## Band gap and effective hole mass for a set of crystals that contain lithium

Using GPAW with revPBE, we calculated the band gap and effective hole mass of 9 crystals that contain lithium. The results are tabulated here. The structures used here come from relaxations with PBEsol.

| crystal | structure | band gap (eV) | hole mass (mₑ) |
|---|---|---|---|
| LiTl2BiCl6 | P4/mmm | 1.598 | 0.2 |
| K2LiBiCl6 | P4/mmm | 1.582 | 0.2 |
| LiAsP3HO10 | C2 | 4.433 | 1.2 |
| Li2TiMoO6 | R3 | 2.566 | 1.9 |
| NaLiTiMoO6 | R3 | 2.372 | 2.6 |
| LiHgPO4 | Pnma | 1.857 | 1.8 |
| Li2SO4 | Cmcm | 6.514 | 2.3 |
| Rb2LiBiCl6 | P4/mmm | 1.578 | 0.2 |
| Li2HfPbSe4 | Pmm2 | 0.454 | 0.5 |

Crystals with a larger effective hole mass tend to have a larger band gap as well. Compared with LiAsP3HO10, NaLiTiMoO6 has a larger effective hole mass (2.6 mₑ versus 1.2 mₑ) and yet a smaller band gap (2.372 eV versus 4.433 eV). A further exception is Li2HfPbSe4: its effective hole mass of 0.5 mₑ is larger than the 0.2 mₑ of LiTl2BiCl6, yet its band gap of 0.454 eV is smaller than that of LiTl2BiCl6 (1.598 eV). The 5 crystals that contain oxygen have a mean effective hole mass of 2.0 mₑ, the others 0.3 mₑ.

These results do not establish that every crystal listed can be made, and some are known only from calculations.